Computed mean nearest-neighbour distance and maximum atomic spin moment for single layers

The table lists 8 single layers with their mean nearest-neighbour distance and maximum atomic spin moment. All values were calculated with PBEsol in the unnamed plane-wave code.

| crystal | mean nearest-neighbour distance (Å) | max. spin moment of an atom (μB) |
|---|---|---|
| VBiP2Br2 | 2.4688 | 0.118 |
| MnFeI4 | 2.7997 | 4.364 |
| Cu2Br3Cl | 2.3212 | 0.313 |
| MnFeBr4 | 2.6010 | 4.342 |
| MnFeCl4 | 2.4525 | 4.288 |
| ZnFePBr | 2.3692 | 2.427 |
| Cu2BrCl3 | 2.2761 | 0.428 |
| Cr2IBr5 | 2.5034 | 2.751 |

The maximum atomic spin moment and the mean nearest-neighbour distance tend to rise together. A larger maximum atomic spin moment usually comes with a larger mean nearest-neighbour distance. ZnFePBr and VBiP2Br2 go against this. ZnFePBr has a larger maximum atomic spin moment (2.427 μB against 0.118 μB), yet its mean nearest-neighbour distance is smaller (2.3692 Å against 2.4688 Å). Of the crystals in the table, 3 contain manganese. They average 4.331 μB in maximum atomic spin moment. The remaining crystals average 1.207 μB.